Here we collect 7 crystals of space group Amm2 that contain antimony. For each one the table gives the effective hole mass, density and effective electron mass, calculated with PBE using GPAW 26.7.0.

| crystal | hole mass (mₑ) | density (g/cm³) | electron mass (mₑ) |
|---|---|---|---|
| Al3InSb4 | 0.1 | 4.5 | 0.058 |
| Al4SbAs3 | 0.2 | 3.8 | 0.109 |
| Cs2LiSbBr6 | 0.2 | 3.8 | 0.147 |
| Al4SbAs2P | 0.2 | 3.5 | 0.143 |
| Al4SbP3 | 0.3 | 2.9 | 0.306 |
| K4Ag2BiSb | 1.3 | 4.1 | 0.209 |
| Cs4Ag2BiSb | 1.4 | 5.0 | 0.214 |

- Sorting by effective hole mass does not bring any clear order into density for this set.
- The density ranges from 2.9 g/cm³ for Al4SbP3 up to 5.0 g/cm³ for Cs4Ag2BiSb.
- The 4 crystals that contain aluminium have a mean density of 3.7 g/cm³. For the others the mean is 4.3 g/cm³.